Calculated lattice parameter a and density of crystals of space group I4/m

This page gathers lattice parameter a and density for 7 crystals of space group I4/m. None of these numbers are measured. They come from PBE+D3(BJ) calculations run in CP2K 2026.2.

| crystal | a (Å) | density (g/cm³) |
|---|---|---|
| Mg4CdO5 | 6.930 | 4.576 |
| In2Te5 | 8.042 | 6.050 |
| Mg4ZnSe5 | 8.615 | 4.579 |
| Tl2Te5 | 8.046 | 7.162 |
| Mg4ZnO5 | 6.748 | 4.155 |
| B2Te5 | 7.706 | 6.009 |
| Mg4CuO5 | 6.745 | 4.154 |

On the whole, a higher density goes with a larger lattice parameter a in this table. Expect some exceptions. Compare In2Te5 with Mg4ZnSe5: In2Te5 has a higher density (6.050 g/cm³ versus 4.579 g/cm³), and still its lattice parameter a of 8.042 Å is smaller than the 8.615 Å of Mg4ZnSe5. Crystals that contain tellurium (3 of them) have a mean density of 6.407 g/cm³, whereas the other crystals average 4.366 g/cm³.